Table of Fermi velocity, volume per atom and density of states near the Fermi level for crystals that contain cobalt

Included here are 6 crystals that contain cobalt, each with its Fermi velocity, volume per atom and density of states near the Fermi level. The calculations were carried out in GPAW at the SCAN level.

| crystal | structure | mean Fermi velocity (×10⁵ m/s) | volume per atom (Å³) | DOS within 0.2 eV of the Fermi level (states/eV per atom) |
|---|---|---|---|---|
| AlCo3 | Cu3Au type | 3.173 | 11.51 | 0.412 |
| CoNiSiGe | Pmm2 | 3.239 | 11.72 | 0.492 |
| CoMo2 | fluorite | 3.286 | 15.32 | 1.193 |
| Al2Co | antifluorite | 5.967 | 14.57 | 0.590 |
| FeCo | CsCl type | 6.018 | 11.42 | 0.351 |
| CoSi2 | fluorite | 7.984 | 12.49 | 0.320 |

Of the crystals listed, FeCo has the smallest volume per atom (11.42 Å³) and CoMo2 the largest (15.32 Å³). In most cases, the entries with a higher density of states near the Fermi level are also those with a larger volume per atom. AlCo3 and CoSi2 go against this tendency. The density of states near the Fermi level of AlCo3 is higher (0.412 states/eV per atom compared with 0.320 states/eV per atom), but its volume per atom, at 11.51 Å³, is smaller than the 12.49 Å³ of CoSi2.